**Comparing mean nearest-neighbour distance and density in crystals that contain molybdenum**

Using LAMMPS 22 Jul 2025 with EAM, the mean nearest-neighbour distance and density were calculated for 10 crystals that contain molybdenum. The table below shows what came out. The mean atomic mass is not a result of the calculations. It follows directly from the chemical formula.

| crystal | mean atomic mass (u) | mean nearest-neighbour distance (Å) | density (g/cm³) |
|---|---|---|---|
| Au4Mo (I4/m) | 176.77 | 2.8748 | 17.095 |
| W5Mo (C2/m) | 169.19 | 2.7390 | 17.702 |
| W4Mo (I4/mmm) | 166.26 | 2.7406 | 17.395 |
| TaWMo2 (P2/m) | 139.17 | 2.7348 | 14.243 |
| WMo2 (P4/mmm) | 125.25 | 2.7364 | 13.160 |
| AgMo5 (P2/m) | 97.94 | 2.7009 | 10.082 |
| TiMo3 (Cmmm) | 83.93 | 2.7187 | 8.688 |
| TiAlMo6 (Pm-3) | 81.32 | 2.6118 | 8.233 |
| FeMo (P4/nmm) | 75.90 | 2.5718 | 9.174 |
| Fe3Mo (Fm-3m) | 65.87 | 2.5292 | 8.783 |

As a rule, crystals with a larger mean nearest-neighbour distance also have a higher mean atomic mass, though the rule does not hold in every case. W4Mo does not follow this pattern. Its mean nearest-neighbour distance of 2.7406 Å is larger than the 2.7390 Å of W5Mo, yet its mean atomic mass, 166.26 u, is lower than that of W5Mo (169.19 u).